The band gap and electron affinity of films that contain phosphorus

The table below lists the band gap and electron affinity of 11 films that contain phosphorus. All values were calculated with PBE using CP2K 2026.2. The crystal structures had been relaxed beforehand with r2SCAN.

```
crystal,crystal structure,film,band gap (eV),electron affinity (eV)
Sr3P4(010),Fdd2,4.3 Å,1.36,1.871
LuPO4(110),I4_1/amd,9.6 Å,4.67,2.809
Ag3PS4(100),Pmn2_1,3.8 Å,1.59,3.668
GaIn4P5(11-20),R3m,8.2 Å,1.40,3.876
Al3AsPN(11-20),P3m1,3.7 Å,1.66,4.006
In2AsP(11-20),R3m,8.5 Å,1.09,4.030
AlP(10-10),wurtzite,6.7 Å,1.98,4.045
Al2BAsP2(100),Imm2,9.2 Å,0.91,4.544
Al7As5P2(110),–,"14 Å, P at the surface",0.87,4.569
Ga4SbAsP2(11-20),R3m,6.1 Å,0.28,4.722
OsP2(010),Pnnm,14.7 Å,0.53,4.867
```

Of all entries, the band gap of LuPO4(110) is the largest, with 4.67 eV. The band gap of Ga4SbAsP2(11-20) is the smallest, with 0.28 eV. Crystals with a larger band gap tend to have a smaller electron affinity. An exception is provided by AlP(10-10) and Sr3P4(010). The band gap is larger for AlP(10-10), at 1.98 eV compared with 1.36 eV, yet the electron affinity of AlP(10-10) is larger, at 4.045 eV compared with 1.871 eV.